# Calculated band gap and effective electron mass for crystals that contain silicon

Take 7 crystals that contain silicon. Their band gap and effective electron mass were worked out with PBEsol in CP2K, and that is what the table shows. Before any of this, the structures had been relaxed with a different method, HSE06.

| crystal | structure | band gap (eV) | electron mass (mₑ) |
|---|---|---|---|
| Si3Sn3N8 | Imm2 | 1.7 | 0.28 |
| Si2GeSn3N8 | Cm | 1.3 | 0.27 |
| Zn2SiSnO6 | R3 | 2.4 | 0.25 |
| HfCd4SiO8 | P2/m | 1.1 | 0.21 |
| SiGe2Sn3N8 | Cm | 0.9 | 0.16 |
| Cd4SiGeO8 | P2/m | 0.7 | 0.16 |
| Cd4SiSnO8 | P2/m | 0.5 | 0.15 |

Looking across the table, a larger band gap tends to come with a larger effective electron mass. The tendency does not hold for every pair. Zn2SiSnO6 has the larger band gap (2.4 eV against 1.7 eV for Si3Sn3N8), yet its effective electron mass of 0.25 mₑ is smaller than that of Si3Sn3N8, at 0.28 mₑ. If you split the table, the 3 crystals that contain cadmium come to a mean band gap of 0.8 eV, and the rest to 1.6 eV. Of all the crystals here, the band gap is largest for Zn2SiSnO6 (2.4 eV) and smallest for Cd4SiSnO8 (0.5 eV).